The table lists the calculated surface energy and mean nearest-neighbour distance of 9 films that contain selenium, obtained with PET-OMat-S+D3(BJ) in UPET 0.3.1.

```
crystal           crystal structure    film  surface energy (J/m²)  mean nearest-neighbour distance (Å)
Zn2CdSeS2(11-20)               P3m1   5.9 Å                  0.522                               2.3570
ZnSe(110)               zinc blende   6.0 Å                  0.572                               2.4156
Zn2TeSe(11-20)                  R3m   6.2 Å                  0.477                               2.4662
ZnCdSe2(010)                 Pmc2_1  21.6 Å                  0.458                               2.5027
Mg4TeSe3(010)                    Cm   8.6 Å                  0.524                               2.5526
MgCd2Se3(10-10)              P6_3mc   3.8 Å                  0.411                               2.5581
Cd3TeSeS(11-20)                P3m1   8.7 Å                  0.383                               2.5964
HgSe(110)               zinc blende   6.7 Å                  0.329                               2.6429
Hg3Te2Se(100)                 I-4m2   6.8 Å                  0.294                               2.7364
```

- The surface energy ranges from 0.294 J/m² for Hg3Te2Se(100) to 0.572 J/m² for ZnSe(110).
- Mean nearest-neighbour distance and surface energy tend to move in opposite directions, a larger mean nearest-neighbour distance mostly going with a lower surface energy.
- The tendency does not hold for Mg4TeSe3(010) and Zn2TeSe(11-20): the mean nearest-neighbour distance of Mg4TeSe3(010) is larger (2.5526 Å against 2.4662 Å), while its surface energy is higher (0.524 J/m² against 0.477 J/m²).
- The mean nearest-neighbour distance of Mg4TeSe3(010) (2.5526 Å) is close to that of MgCd2Se3(10-10) (2.5581 Å), while the surface energy is 0.524 J/m² and 0.411 J/m² respectively.
- The mean surface energy is 0.507 J/m² for the 4 crystals that contain zinc and 0.388 J/m² for the remainder.